Computed density and mean nearest-neighbour distance, crystals of three elements

The table below gives calculated density and mean nearest-neighbour distance for 17 crystals of three elements, obtained with PBE as implemented in VASP. Mean atomic masses are included for reference and are derived from the formulae, not from the calculations.

| crystal | structure | mean atomic mass (u) | density (g/cm³) | mean nearest-neighbour distance (Å) |
|---|---|---|---|---|
| VMo2N3 | Pmn2_1 | 47.5 | 8.13 | 2.125 |
| GaInSb2 | Pmc2_1 | 107.0 | 5.36 | 2.737 |
| CaZrPt6 | P4/mmm | 162.7 | 16.03 | 2.839 |
| Y4P2Te3 | P-43m | 88.9 | 3.99 | 2.915 |
| In2CdGe2 | I4_1/amd | 97.5 | 6.33 | 2.897 |
| In2PN | P-4m2 | 68.7 | 5.47 | 2.326 |
| ZnNi2O4 | spinel | 35.3 | 5.77 | 1.968 |
| LaFe2P2 | I4/mmm | 62.5 | 6.53 | 2.392 |
| ZrS2O6 | Pa-3 | 27.9 | 2.75 | 1.608 |
| SrCu2As2 | Fmmm | 72.9 | 6.21 | 2.651 |
| Tl6TeO6 | R-3 | 111.5 | 7.87 | 2.177 |
| ZrHfMn | Imma | 108.2 | 9.73 | 2.707 |
| ZnCd2S3 | Cmc2_1 | 64.4 | 4.47 | 2.429 |
| Al3BSb4 | Cm | 72.3 | 4.43 | 2.508 |
| Ga4SbAs3 | R3m | 78.2 | 5.13 | 2.510 |
| ZrGeH2 | Pmm2 | 41.5 | 5.33 | 1.931 |
| Ba2AgSi3 | Fddd | 77.8 | 4.83 | 2.775 |

On the whole, mean nearest-neighbour distance and mean atomic mass rise together: where the mean nearest-neighbour distance is larger, the mean atomic mass tends to be higher as well. The trend does not hold for SrCu2As2 and Tl6TeO6. Although SrCu2As2 has the larger mean nearest-neighbour distance of the two (2.651 Å versus 2.177 Å), its mean atomic mass of 72.9 u is lower than that of Tl6TeO6 (111.5 u). The values of mean nearest-neighbour distance span from 1.608 Å (ZrS2O6) up to 2.915 Å (Y4P2Te3).